Volume per atom and density of crystals that contain hydrogen

PBE calculations in the unnamed plane-wave code supplied the volume per atom and density of the 9 crystals that contain hydrogen in the following table.

```
crystal,structure,volume per atom (Å³),density (g/cm³)
Ba8H,Fm-3m,54.5,3.7
ZrHCl4,P4/mmm,38.1,1.7
Hf5H2,I4/m,17.0,12.5
NaH2,P-6m2,13.1,1.1
Rh8H,F-43m,12.9,11.8
Ta4H3,I-43d,11.5,15.0
HgH3,Fm-3m,10.4,8.1
Be2H,P4/nmm,9.3,1.1
Be2H3,R-3m,5.6,1.3
```

The largest volume per atom belongs to Ba8H (54.5 Å³) and the smallest to Be2H3 (5.6 Å³). Whether the density is high or low tells little about the volume per atom of these crystals. Density is obtained as the mean atomic mass over the volume per atom. Taking the mass in u and the volume in Å³, multiplication by 1.6605 converts the result to g/cm³.